The table below lists the change in volume per atom and distance to the site's neighbours of 8 point defects in crystals that contain germanium, all calculated with PBE in GPAW.

\begin{tabular}{lrrrr}
\hline
crystal & crystal structure & defect & change in volume (\%) & mean distance to neighbours (Å) \\
\hline
Ge2SnTeSe2 & P3m1 & 25\% P & -4.8 & 2.780 \\
Si3Ge4Sn & Amm2 & 12.5\% Bi, −2.4\% biaxial strain in the (010) plane & 4.1 & 2.703 \\
SiGe & P-3m1 & 16.7\% Pb & 5.7 & 2.609 \\
Si14GePb & P-42m & In-doped, cell of 32 atoms & 1.8 & 2.590 \\
Ge7Sn & I-42m & Al-doped, cell of 32 atoms & -1.2 & 2.510 \\
SiGe4Sn & P3m1 & Ga-doped, cell of 24 atoms & 0.3 & 2.500 \\
Si4GeC3 & Cmm2 & Sb-doped, −3\% biaxial strain in the (110) plane, cell of 32 atoms & 0.8 & 2.345 \\
Ge5SnN8 & R-3m & O-doped, cell of 28 atoms & 1.7 & 2.130 \\
\hline
\end{tabular}

The change in volume per atom and the distance to the site's neighbours show no clear relation in this table. Split the table in two: 5 crystals contain silicon and average a change in volume per atom of 2.5 %, and the remaining ones average -1.4 %.